Films that contain mercury: surface energy, minimum direct gap, ionisation energy and electron affinity

For 12 films that contain mercury, the surface energy, minimum direct gap, ionisation energy and electron affinity were calculated with PBEsol in Quantum ESPRESSO and collected in the table below.

```
crystal,crystal structure,film,surface energy (J/m²),minimum direct gap (eV),ionisation energy (eV),electron affinity (eV)
BaSrHgAs2(11-20),P3m1,6.9 Å,0.4,0.970,3.943,3.0
Zn3Hg2Te5(100),I-4m2,4.4 Å,0.2,1.469,4.983,3.5
Zn4HgTe5(11-20),R3m,8.7 Å,0.3,1.417,5.133,3.7
MgZnHgTe3(11-20),P3m1,6.7 Å,0.3,1.496,5.267,3.8
Hg5Se4S(11-20),R3m,8.6 Å,0.2,0.566,5.342,4.8
Hg2SeS(11-20),P3m1,4.3 Å,0.1,1.421,5.525,4.1
HgCdSe2(11-20),P3m1,4.3 Å,0.2,1.721,5.643,3.9
CdHgS2(10-10),P6_3mc,7.2 Å,0.3,0.765,5.667,4.9
ZnHgSeS(11-20),R3m,8.1 Å,0.3,1.182,5.689,4.5
Cd2HgSeS2(11-20),P3m1,4.2 Å,0.3,1.695,5.699,4.0
MgZnHgS3(11-20),P3m1,7.9 Å,0.4,1.822,6.048,4.2
MgHgO2(11-20),P3m1,8.4 Å,0.6,0.945,6.053,5.1
```

Of the crystals listed, MgHgO2(11-20) had the highest ionisation energy, 6.053 eV, and BaSrHgAs2(11-20) had the lowest ionisation energy, 3.943 eV. The table showed a tendency for crystals of higher ionisation energy to have a larger electron affinity.

The tendency did not hold for Cd2HgSeS2(11-20) and Hg5Se4S(11-20). With a higher ionisation energy (5.699 eV against 5.342 eV), Cd2HgSeS2(11-20) nevertheless had the smaller electron affinity of the two (4.0 eV against 4.8 eV). The ionisation energy was almost equal for HgCdSe2(11-20) (5.643 eV) and CdHgS2(10-10) (5.667 eV), whereas the electron affinity was distinctly different (3.9 eV and 4.9 eV).